## Longitudinal speed of sound and elastic constant C13 of crystals that contain selenium

For 6 crystals that contain selenium, the longitudinal speed of sound and elastic constant C13 were calculated with PBE+D3. The calculations were run in CP2K, and the results are collected in the table. The mean atomic mass column is obtained from the formula alone, not from the calculations.

| crystal | structure | mean atomic mass (u) | longitudinal speed of sound (km/s) | C13 (GPa) |
|---|---|---|---|---|
| CaLi4Se2I2 | P4/mmm | 53.3 | 3.52 | 19.3 |
| SrLi4Se2I2 | P4/mmm | 58.6 | 3.38 | 16.4 |
| BaLi4Se2I2 | P4/mmm | 64.1 | 3.20 | 13.0 |
| Li4PbSe2I2 | P4/mmm | 71.9 | 3.05 | 17.2 |
| Cd3TeSeS | P3m1 | 96.0 | 3.46 | 35.0 |
| Hg3TeSeS | P3m1 | 140.1 | 2.79 | 34.4 |

The highest longitudinal speed of sound in the table is found for CaLi4Se2I2 (3.52 km/s), the lowest for Hg3TeSeS (2.79 km/s). In general, the longitudinal speed of sound is lower where the mean atomic mass is higher. An exception is found for Cd3TeSeS and BaLi4Se2I2: the mean atomic mass of Cd3TeSeS is higher (96.0 u against 64.1 u), yet its longitudinal speed of sound is higher (3.46 km/s against 3.20 km/s). When one element is replaced by the next one down its group, the longitudinal speed of sound falls at each step: CaLi4Se2I2 3.52 km/s, SrLi4Se2I2 3.38 km/s, BaLi4Se2I2 3.20 km/s.